Calculated net spin moment per atom and formation energy of crystals that contain iridium

The table lists the net spin moment per atom and formation energy of 12 crystals that contain iridium, which we calculate with PBE in VASP.

```json
[
  {"crystal": "FePt2Ir", "structure": "Heusler", "net moment per atom (μB)": 0.78, "formation energy (eV/atom)": 0.18},
  {"crystal": "Co8Pd3Ir3", "structure": "P3m1", "net moment per atom (μB)": 1.18, "formation energy (eV/atom)": 0.07},
  {"crystal": "Co9RhIr2", "structure": "P-62m", "net moment per atom (μB)": 1.36, "formation energy (eV/atom)": 0.05},
  {"crystal": "MnCrIr2B2", "structure": "Amm2", "net moment per atom (μB)": 0.33, "formation energy (eV/atom)": -0.31},
  {"crystal": "Mn11Rh3Ir", "structure": "Fm-3m", "net moment per atom (μB)": 2.60, "formation energy (eV/atom)": 0.30},
  {"crystal": "Co4Ir", "structure": "C2/m", "net moment per atom (μB)": 1.35, "formation energy (eV/atom)": 0.05},
  {"crystal": "Ni3Cu3Ir2", "structure": "P2/m", "net moment per atom (μB)": 0.23, "formation energy (eV/atom)": 0.08},
  {"crystal": "VIrO3", "structure": "R3c", "net moment per atom (μB)": 0.00, "formation energy (eV/atom)": -1.32},
  {"crystal": "Mg8Cr2Ir15", "structure": "C2/m", "net moment per atom (μB)": 0.00, "formation energy (eV/atom)": -0.22},
  {"crystal": "Zr6Al16Ni6Ir", "structure": "Fm-3m", "net moment per atom (μB)": 0.00, "formation energy (eV/atom)": -0.68},
  {"crystal": "Co9Rh2Ir", "structure": "P-62m", "net moment per atom (μB)": 1.41, "formation energy (eV/atom)": 0.05},
  {"crystal": "MnIrRuSn7", "structure": "Fmm2", "net moment per atom (μB)": 0.00, "formation energy (eV/atom)": -0.11}
]
```

The largest value of the formation energy belongs to Mn11Rh3Ir (0.30 eV/atom) and the smallest to VIrO3 (-1.32 eV/atom). Crystals with a higher formation energy mostly have a larger net spin moment per atom as well. A comparison of FePt2Ir and Co9Rh2Ir runs against this tendency. FePt2Ir has the higher formation energy of the two (0.18 eV/atom against 0.05 eV/atom), while its net spin moment per atom (0.78 μB) is smaller than that of Co9Rh2Ir (1.41 μB).